## Table of change in volume per atom, maximum gap near the Fermi level and distance to the site's neighbours for point defects in crystals that contain sulfur

Listed below are the change in volume per atom, maximum gap near the Fermi level and distance to the site's neighbours of 11 point defects in crystals that contain sulfur. All values were calculated with r2SCAN in VASP.

```
crystal    crystal structure                      defect  change in volume (%)  max. gap near the Fermi level (eV)  mean distance to neighbours (Å)
Pb2TeS                  R-3m                      25% As                  -3.5                               0.503                            3.067
ZnS                   P6_3mc                     16.7% P                   0.1                               1.530                            2.370
TaCu3S4                P-43m                    6.25% As                   0.7                               1.875                            2.441
RuGeS                 Pmn2_1                    12.5% Mn                   0.7                               0.277                            2.434
Zn5Se2S3                 R3m                    6.67% Ga                   1.4                               1.560                            2.522
Cd5Te4S                  R3m  Tl-doped, cell of 30 atoms                   1.6                               0.521                            2.915
BaCu2S2               I4/mmm  Cs-doped, cell of 25 atoms                   2.0                               1.032                            3.363
BeS              zinc blende  Bi-doped, cell of 54 atoms                   2.2                               1.766                            2.391
CdS                rock salt                    12.5% Sb                   2.3                               0.251                            2.754
Al2GaInS6                 R3  Cd-doped, cell of 30 atoms                   2.7                               1.786                            2.658
AuPS4                    I-4  Cd-doped, cell of 24 atoms                   2.9                               1.368                            2.561
```

Among these crystals, Cd-doped AuPS4 has the largest change in volume per atom, at 2.9 %, and Pb2TeS with 25% As the smallest change in volume per atom, at -3.5 %. For these crystals, distance to the site's neighbours and change in volume per atom are not clearly related.